## Computed ionisation energy, electron affinity and minimum direct gap of selected films that contain nitrogen

For 12 films that contain nitrogen, ionisation energy, electron affinity and minimum direct gap were computed at the HSE06 level using VASP and are summarized in the table. The calculations used structures relaxed at the PBEsol level.

```
crystal              crystal structure                     film  ionisation energy (eV)  electron affinity (eV)  minimum direct gap (eV)
SiGeN2O(001)                      P2_1                   19.2 Å                     7.4                   3.150                      4.5
Al5Ga2N7(110)                        –  11 Å, Ga at the surface                     6.8                   3.102                      3.9
Al5B2N7(110)                         –   11 Å, B at the surface                     7.3                   4.838                      2.7
Ge15P2N18(0001)                      –    8 Å, P at the surface                     6.5                   4.394                      2.2
Ge3N4(0001)                     P6_3/m                    7.7 Å                     6.8                   4.791                      2.0
AlN(110)                     rock salt                    5.7 Å                     5.4                   3.460                      2.0
MgGeN2(11-20)                     P3m1                   11.2 Å                     5.5                   3.676                      1.9
Al4As3N(10-10)                       –   14 Å, N at the surface                     5.2                   3.576                      1.6
Sc5Al3In2N10(11-20)                  –   8 Å, In at the surface                     4.2                   2.973                      1.4
Ge15Sb2N18(0001)                     –   8 Å, Sb at the surface                     5.6                   4.309                      1.3
ScAlN2(010)                       C2/m                    4.5 Å                     4.2                   2.970                      1.3
NaSnN(11-20)                    P6_3mc                    8.3 Å                     3.8                   2.663                      1.2
```

The data show a general trend of minimum direct gap rising with ionisation energy. Compared with Al4As3N(10-10), Ge15Sb2N18(0001) has a higher ionisation energy (5.6 eV against 5.2 eV), while its minimum direct gap is smaller (1.3 eV against 1.6 eV). SiGeN2O(001) and Al5B2N7(110) have nearly equal ionisation energy (7.4 eV and 7.3 eV) but clearly different minimum direct gap (4.5 eV and 2.7 eV). Among the listed crystals, minimum direct gap is largest for SiGeN2O(001) (4.5 eV) and smallest for NaSnN(11-20) (1.2 eV).